Density of states near the Fermi level and density of crystals that contain silicon, calculated values

The following table reports calculated density of states near the Fermi level and density for 13 crystals that contain silicon. The calculations were made with TPSS, and VASP 6.6.1 was used throughout.

```
crystal      structure  DOS within 0.2 eV of the Fermi level (states/eV per atom)  density (g/cm³)
CoNiSi2           Pmm2                                                      0.308              6.5
GeSiC2            Pmm2                                                      0.256              4.4
TiWSi4            Amm2                                                      0.520              6.9
NiPd3Si2Ge2         Pm                                                      0.274              8.1
SiGeSn2            R3m                                                      0.176              4.9
CoPtIr2Si4          Pm                                                      0.247             11.3
HfCo2Si2        I4/mmm                                                      0.466              9.0
NbRu3Si2        P4/mmm                                                      0.527              9.3
CoRuSi2         P4/mmm                                                      0.441              7.8
NbSi              Cmmm                                                      0.514              6.4
CoNiSiGe          P2_1                                                      0.435              7.9
TaSiC2            Pmm2                                                      0.326              8.4
Ti2PdPtSi4          Pm                                                      0.280              6.9
```

The highest density in the table belongs to CoPtIr2Si4 (11.3 g/cm³). The lowest is that of GeSiC2 (4.4 g/cm³). Within this set of crystals, the density of states near the Fermi level shows no evident dependence on the density.

With respect to density, CoNiSi2 and NbSi are almost alike, at 6.5 g/cm³ and 6.4 g/cm³. With respect to density of states near the Fermi level, they are not: 0.308 states/eV per atom against 0.514 states/eV per atom. The 4 crystals that contain germanium have a mean density of 6.3 g/cm³, while the remaining crystals have a mean of 8.1 g/cm³.